The table collects SCAN results from VASP for the band gaps of 9 crystals that contain sulfur. The calculations start from structures relaxed with rev-vdW-DF2. We take the mean atomic mass from the formula, so it does not depend on the calculations.

| crystal | mean atomic mass (u) | band gap (eV) |
|---|---|---|
| PdS2 (Pbca) | 57 | 0.000 |
| ZnSnS2 (P4mm) | 62 | 0.000 |
| NbWS4 (P-6m2) | 67 | 0.000 |
| Zr2TeS3 (Pmn2_1) | 68 | 0.000 |
| WMoS4 (P-6m2) | 68 | 1.034 |
| ZnPbS2 (P-6m2) | 84 | 0.502 |
| W2SeS3 (P3m1) | 90 | 1.069 |
| Hf3Se2S4 (P3m1) | 91 | 0.815 |
| SnPbTeS (R3m) | 121 | 0.250 |

- The band gap separates NbWS4 (0.000 eV) clearly from WMoS4 (1.034 eV), even though their values of mean atomic mass are nearly equal at 67 u and 68 u.
- Crystals with a higher mean atomic mass tend to have a larger band gap as well, although the trend is not strict.
- Compared with WMoS4, SnPbTeS has a higher mean atomic mass (121 u against 68 u) but a smaller band gap (0.250 eV against 1.034 eV), contrary to the trend.
- For the 3 crystals that contain tungsten, we find a mean band gap of 0.701 eV. The remaining crystals average 0.261 eV.